## Computed elastic constant C12 and lattice parameter a of crystals of space group F-43m that contain gold

The values in the table were obtained from SevenNet-l3i5 calculations in SevenNet 0.13.0 and cover the elastic constant C12 and lattice parameter a of 9 crystals of space group F-43m that contain gold.

```
crystal   C12 (GPa)   a (Å)
YCu4Au        100.8  7.1320
LaCdCuAu       58.1  7.0788
CaLiAlAu       43.8  6.7226
CuAuPtSn      126.2  6.4826
Cu2AuSn       113.4  6.4189
InCu2Au       116.9  6.3629
Cu2AuPt       159.8  6.1869
GaNiCuAu      160.8  6.0593
CoCu2Au       182.3  5.9803
```

Across the table, the lattice parameter a was generally smaller for crystals whose elastic constant C12 was higher. Comparing YCu4Au with CaLiAlAu went against the tendency: the elastic constant C12 of YCu4Au was higher (100.8 GPa against 43.8 GPa), yet its lattice parameter a was larger (7.1320 Å against 6.7226 Å). The largest lattice parameter a in the table was found for YCu4Au (7.1320 Å), the smallest lattice parameter a for CoCu2Au (5.9803 Å).